Computed electronic permittivity, mean nearest-neighbour distance and maximum zone-centre phonon frequency without LO shift for a set of crystals of three elements

The table lists the electronic permittivity, mean nearest-neighbour distance and maximum zone-centre phonon frequency without LO shift of 11 crystals of three elements, all calculated with PBEsol in VASP 6.6.1.

| crystal | structure | electronic relative permittivity | mean nearest-neighbour distance (Å) | max. phonon at Γ, no LO shift (cm⁻¹) |
|---|---|---|---|---|
| SiCO4 | I4_1md | 3.07 | 1.416 | 2429.5 |
| AlPO4 | I-4 | 2.15 | 1.568 | 1092.9 |
| BaSi6N8 | Imm2 | 4.81 | 1.788 | 1107.5 |
| Rb3NbO8 | I-42m | 2.84 | 1.860 | 913.3 |
| ScTaO4 | P-1 | 5.47 | 1.983 | 790.5 |
| Cu2SiS3 | Cmc2_1 | 8.98 | 2.168 | 543.3 |
| YInN2 | I4_1/amd | 9.38 | 2.302 | 494.0 |
| MgCd2S3 | I-4m2 | 5.44 | 2.486 | 346.8 |
| RbAuBr4 | P2_1/c | 4.51 | 2.618 | 248.4 |
| Rb3Sb2Cl9 | P321 | 3.58 | 2.757 | 299.1 |
| KNaTe | P4/nmm | 4.38 | 3.244 | 185.2 |

The highest maximum zone-centre phonon frequency without LO shift belongs to SiCO4 (2429.5 cm⁻¹), the lowest maximum zone-centre phonon frequency without LO shift to KNaTe (185.2 cm⁻¹). The maximum zone-centre phonon frequency without LO shift and the mean nearest-neighbour distance tend to move in opposite directions: a higher maximum zone-centre phonon frequency without LO shift usually comes with a smaller mean nearest-neighbour distance. BaSi6N8 and AlPO4 go against the tendency. With 1107.5 cm⁻¹ against 1092.9 cm⁻¹, the maximum zone-centre phonon frequency without LO shift of BaSi6N8 is higher, while its mean nearest-neighbour distance, 1.788 Å, is larger than that of AlPO4, 1.568 Å. A mean maximum zone-centre phonon frequency without LO shift of 1306.5 cm⁻¹ holds for the 4 crystals that contain oxygen, against 460.6 cm⁻¹ for the rest.